For a first look at sheets that contain chlorine, the table shows the mean nearest-neighbour distance and density of states near the Fermi level of 8 of them, as calculated with PBE+D3(BJ) in VASP 6.6.1.

| crystal | form | mean nearest-neighbour distance (Å) | DOS within 0.2 eV of the Fermi level (states/eV per atom) |
|---|---|---|---|
| RuCl2O | 2 layers | 2.11 | 0.3 |
| Ca2FeClO3 | single layer | 2.18 | 0.4 |
| Sc4CCl4O | single layer | 2.39 | 0.3 |
| TaPbPCl | 3 layers | 2.54 | 0.4 |
| TaAsCl | single layer | 2.59 | 0.5 |
| HfSbCl | 3 layers | 2.74 | 0.5 |
| YInCl2 | turned 180°, Cl over Cl | 2.75 | 1.0 |
| YCl | 3 layers | 2.76 | 1.6 |

Of all the crystals in the table, YCl has the largest mean nearest-neighbour distance, 2.76 Å, and RuCl2O has the smallest, 2.11 Å. There is a tendency here: a larger mean nearest-neighbour distance usually goes along with a higher density of states near the Fermi level.

The trend is not followed by Sc4CCl4O and Ca2FeClO3. The mean nearest-neighbour distance of Sc4CCl4O is larger (2.39 Å, against 2.18 Å for Ca2FeClO3), while the density of states near the Fermi level of Sc4CCl4O, at 0.3 states/eV per atom, is lower than the 0.4 states/eV per atom of Ca2FeClO3. YInCl2 and YCl have nearly the same mean nearest-neighbour distance (2.75 Å and 2.76 Å), but clearly different values of the density of states near the Fermi level: 1.0 states/eV per atom and 1.6 states/eV per atom.